**Minimum direct gaps across crystals that contain gallium**

Take 11 crystals that contain gallium. Their minimum direct gaps were worked out with SCAN in VASP, and that is what the table shows. The geometries used here come from an earlier relaxation with PBE. The mean atomic mass is just the formula worked out, not something the calculations produce.

\begin{tabular}{lrrr}
\hline
crystal & structure & minimum direct gap (eV) & mean atomic mass (u) \\
\hline
Al5GaN6 & Cm & 4.1 & 24 \\
ScGa2InO6 & R3 & 3.2 & 40 \\
Ga2Ge2O7 & C2/c & 3.0 & 36 \\
GaPSe4 & I-4 & 2.2 & 69 \\
Al2GaInN4 & P-42m & 2.2 & 37 \\
Sc2GaN3 & Immm & 2.1 & 34 \\
Al2Ga2AsP3 & R3m & 1.6 & 45 \\
AlGa2As3 & P3m1 & 0.7 & 65 \\
Sc2GaIn3N6 & P4mm & 0.7 & 49 \\
GaInAsP & Pmm2 & 0.3 & 73 \\
GaAs & zinc blende & 0.3 & 72 \\
\hline
\end{tabular}

If you sort by minimum direct gap, the mean atomic masses tend to drop as you go, so a larger minimum direct gap mostly goes with a lower mean atomic mass. The tendency does not hold for every pair. ScGa2InO6 has the larger minimum direct gap (3.2 eV against 2.1 eV for Sc2GaN3), yet its mean atomic mass of 40 u is higher than that of Sc2GaN3, at 34 u. Averaged over the 4 crystals that contain arsenic, the minimum direct gap is 0.7 eV. For the remaining ones it is 2.5 eV. Keep in mind that the calculations say nothing about whether each crystal can be made, and some of these exist only on paper.